We report the elastic constant C13 and bulk modulus of 14 crystals that contain germanium, calculated at the MACE-MPA-0+D3(BJ) level with MACE 0.3.16.

| crystal | C13 (GPa) | bulk modulus (GPa) |
|---|---|---|
| La2GeBr2 (R-3m) | 6.88 | 20.36 |
| SiGeO4 (I-4) | 22.21 | 26.34 |
| GeSn4Se10 (P-3m1) | 10.55 | 26.97 |
| Cr2SiGeTe6 (R3) | 13.47 | 28.87 |
| InGeTe3 (R-3) | 14.79 | 29.07 |
| GePTe3 (R-3) | 15.39 | 30.91 |
| GeBiTe3 (R-3) | 21.96 | 33.02 |
| LaYGeI2 (R3m) | 18.70 | 33.34 |
| Be2SiGeAs4 (I-4) | 69.03 | 87.12 |
| Ba2SiGeN4 (I-4) | 90.77 | 114.42 |
| GeSnO3 (R32) | 109.57 | 145.20 |
| HfCd2GeO6 (R3) | 108.56 | 170.65 |
| TiZn2GeO6 (R3) | 98.85 | 171.04 |
| ScNbSiGeO8 (I-4m2) | 141.29 | 206.00 |

In this set, the bulk modulus spans 20.36 GPa (La2GeBr2) to 206.00 GPa (ScNbSiGeO8). The bulk modulus and the elastic constant C13 broadly rise together: where the bulk modulus is higher, the elastic constant C13 is mostly higher. InGeTe3 and SiGeO4 go against this trend: InGeTe3 has the higher bulk modulus of the two (29.07 GPa against 26.34 GPa), yet its elastic constant C13 is lower (14.79 GPa against 22.21 GPa). TiZn2GeO6 and GeSnO3 do not follow the tendency either, since TiZn2GeO6 has the higher bulk modulus (171.04 GPa vs. 145.20 GPa) while its elastic constant C13 is lower than that of GeSnO3 (98.85 GPa vs. 109.57 GPa).